Comparing band gaps among crystals of three elements

Using VASP 6.6.1 with rSCAN, the band gaps were calculated for 9 crystals of three elements, and the results are gathered in the table. The structures used here come from a prior relaxation with HSE06. Note on the columns: the mean atomic mass is derived from the formula, not from the calculations.

| crystal | structure | mean atomic mass (u) | band gap (eV) |
|---|---|---|---|
| Ge4Te3Se | Cm | 94.0 | 0.433 |
| BaBiO3 | R-3 | 78.9 | 0.540 |
| TiPbS3 | P4mm | 70.2 | 0.471 |
| Ag2GeS3 | Cmc2_1 | 64.1 | 0.974 |
| SrMg2As2 | P-3m1 | 57.2 | 1.691 |
| CdSnO3 | R-3 | 55.8 | 1.783 |
| BaMoO4 | I4_1/a | 49.5 | 4.575 |
| VTlF8 | Amm2 | 40.7 | 2.110 |
| InAsF6 | R-3 | 38.0 | 4.224 |

The band gap and the mean atomic mass tend to run counter to each other, with a larger band gap generally accompanied by a lower mean atomic mass. Still, there are departures from the trend, such as BaBiO3 and TiPbS3. Here BaBiO3 has the larger band gap, at 0.540 eV against 0.471 eV, while its mean atomic mass is higher, at 78.9 u against 70.2 u.